This table holds calculated density, band gap and lattice parameter a for 13 crystals of space group I4/m, obtained with r2SCAN+rVV10 in the unnamed plane-wave code. The mean atomic mass came from the formula, not from the calculations.

| crystal | density (g/cm³) | band gap (eV) | a (Å) | mean atomic mass (u) |
|---|---|---|---|---|
| Ca2ScVO6 | 3.985 | 1.95 | 5.38 | 27 |
| CuPb2TeO6 | 9.117 | 1.02 | 5.40 | 70 |
| Sr2CuTeO6 | 6.188 | 0.78 | 5.40 | 46 |
| Mg2ZrTiO6 | 4.160 | 3.14 | 5.41 | 28 |
| Sr2MgMoO6 | 5.340 | 2.57 | 5.54 | 39 |
| MgMoPb2O6 | 8.415 | 1.69 | 5.57 | 63 |
| Co4W | 12.170 | 0.00 | 5.62 | 84 |
| Ni4W | 12.356 | 0.00 | 5.67 | 84 |
| CaWPb2O6 | 8.770 | 2.37 | 5.76 | 73 |
| Ba2CaWO6 | 6.734 | 3.34 | 5.90 | 59 |
| Ru4W | 14.036 | 0.00 | 6.05 | 118 |
| Pd4W | 13.834 | 0.00 | 6.19 | 122 |
| Pt4Mo | 19.356 | 0.00 | 6.21 | 175 |

Where the mean atomic mass was higher, the lattice parameter a was usually larger too. One exception was Co4W: its mean atomic mass was higher than that of Ba2CaWO6 (84 u against 59 u), yet its lattice parameter a was smaller (5.62 Å against 5.90 Å). Of all entries, the lattice parameter a was largest for Pt4Mo (6.21 Å) and smallest for Ca2ScVO6 (5.38 Å).